## Films that contain oxygen: calculated band gap and electron affinity

For each of the 9 films that contain oxygen below, the band gap and electron affinity were calculated with HSE06, using the unnamed code. The crystal structures were relaxed beforehand with PBEsol.

```
crystal          crystal structure    film  band gap (eV)  electron affinity (eV)
Sc2TiSiO7(010)                  Cm  13.0 Å           5.64                     1.7
Sc2O3(0001)                  P-3m1  22.2 Å           5.37                     2.5
LiGeBO4(100)                   I-4   6.8 Å           4.30                     2.7
SrCaTi2O6(100)               I-42m  10.8 Å           4.16                     3.1
ZrTiO4(001)                   P2/c  10.2 Å           3.89                     3.2
ScIn2Cu3O6(010)               C2/m   4.9 Å           1.71                     3.3
LuGaO3(001)                   C2/m   6.0 Å           3.57                     3.8
MgPbO3(11-20)                  R3c   8.1 Å           2.10                     5.8
PbO2(100)                     Pbcn   5.1 Å           1.67                     6.8
```

There is a broad tendency for the electron affinity to fall as the band gap rises, with some exceptions. The tendency does not hold for LuGaO3(001) and ScIn2Cu3O6(010). Although LuGaO3(001) has a larger band gap (3.57 eV, against 1.71 eV for ScIn2Cu3O6(010)), its electron affinity of 3.8 eV is larger than the 3.3 eV of ScIn2Cu3O6(010). Splitting the table, the 3 crystals that contain scandium give a mean electron affinity of 2.5 eV, while the others give 4.2 eV.